For 6 crystals with the fluorite structure that contain silicon, this entry gives maximum zone-centre phonon frequency without LO shift and volume per atom as obtained from r2SCAN calculations in VASP 6.6.1.

```
crystal,"max. phonon at Γ, no LO shift (cm⁻¹)",volume per atom (Å³)
CoSi2,351,12.5
NiSi2,333,13.0
PdSi2,264,16.0
IrSi2,314,15.3
RuSi2,266,14.9
PtSi2,302,16.0
```

In most cases, a crystal whose volume per atom is larger has a lower maximum zone-centre phonon frequency without LO shift. Against the trend, IrSi2 combines a larger volume per atom than RuSi2 (15.3 Å³ versus 14.9 Å³) with a higher maximum zone-centre phonon frequency without LO shift (314 cm⁻¹ versus 266 cm⁻¹).